## Table of Young's modulus and Debye temperature for crystals that contain niobium

The table below lists the Young's modulus and Debye temperature of 18 crystals that contain niobium. All values were calculated with PET-OMat-S in UPET 0.3.1.

```
crystal             Young's modulus (GPa)  elastic Debye temperature (K)
NaNbCrS4 (P2/m)                        58                         314.95
NbWSiC (Pmm2)                         246                         435.20
ZrTi2NbN4 (P4/mmm)                    357                         698.02
NbAs (I4_1md)                         220                         421.90
Ta3NbSi4 (Pmmm)                       162                         331.96
Ta2Nb3P5 (P-6m2)                      296                         498.60
Nb3Te5Se (Cm)                         101                         267.73
Zr2NbCN2 (P3m1)                       350                         631.76
TaNbRe2 (C2/m)                        293                         342.02
Nb2W2CN (P4mm)                        361                         475.95
NbCo6W (P4/mmm)                       311                         484.13
Nb3WO8 (Cmmm)                         240                         535.65
NbW4 (I4/mmm)                         296                         340.41
Nb3V2CN4 (R-3m)                       255                         556.39
NbVO5 (Cc)                            138                         506.53
Nb5VN6 (P-6m2)                        405                         677.84
NbMoN2 (P-3m1)                        481                         715.64
NbMoN (P4/nmm)                        363                         568.30
```

As a rule, crystals with a higher Young's modulus also have a higher Debye temperature, though the tendency is not strict. Compare NbW4 with NbVO5: the Young's modulus of NbW4 is higher (296 GPa against 138 GPa), while its Debye temperature is lower (340.41 K against 506.53 K). This runs against the tendency.

Another case that does not follow the tendency involves Nb2W2CN and Nb3V2CN4. With 361 GPa, the Young's modulus of Nb2W2CN is higher than the 255 GPa of Nb3V2CN4, while the Debye temperature of Nb2W2CN is lower, 475.95 K against 556.39 K. The highest Young's modulus in the table belongs to NbMoN2 (481 GPa). The lowest Young's modulus belongs to NaNbCrS4 (58 GPa). ZrTi2NbN4 and Nb2W2CN have nearly the same Young's modulus (357 GPa and 361 GPa), but clearly different Debye temperatures: 698.02 K and 475.95 K. A mean Young's modulus of 367 GPa is found for the 7 crystals that contain nitrogen, against 215 GPa for all other crystals in the table.